Calculated work function and surface energy of films that contain tantalum

Each row gives one of 14 films that contain tantalum. The columns hold the work function and surface energy, as calculated with PBEsol in GPAW 26.7.0.

| crystal | crystal structure | film | work function (eV) | surface energy (J/m²) |
|---|---|---|---|---|
| Ta2NbIr(110) | Heusler | 4.5 Å | 4.420 | 2.634 |
| TiTa2Ru3(101) | P4/mmm | 11.6 Å | 4.191 | 2.921 |
| TaW2Mo2(100) | C2/m | 6.5 Å | 4.391 | 3.839 |
| TaNb2C3(001) | I4/mmm | 6.7 Å | 3.494 | 1.780 |
| Ta2V(001) | Fmmm | 19.9 Å | 4.876 | 2.497 |
| TaTe4(110) | P4/mcc | 9.2 Å | 4.107 | 0.225 |
| TaNbP2(010) | Pc | 14.1 Å | 4.081 | 2.627 |
| TaSi2(001) | I4/mmm | 12.3 Å | 4.195 | 2.160 |
| TaAs(100) | I4_1md | 8.6 Å | 4.824 | 2.591 |
| TaMoSi2Ge2(100) | C2/m | 16.3 Å | 4.240 | 1.938 |
| TaN(11-20) | WC type | 7.3 Å | 4.473 | 3.463 |
| TaW3(110) | Fm-3m | 4.5 Å | 4.624 | 3.320 |
| Ta2FeO6(100) | P4_2/mnm | 9.6 Å | 5.178 | 1.127 |
| Ta2Nb3WC6(100) | C2/m | 14.1 Å | 4.120 | 3.382 |

In this set, the work function does not follow the surface energy in any clear way. The highest surface energy here is 3.839 J/m², for TaW2Mo2(100). The lowest is 0.225 J/m², for TaTe4(110).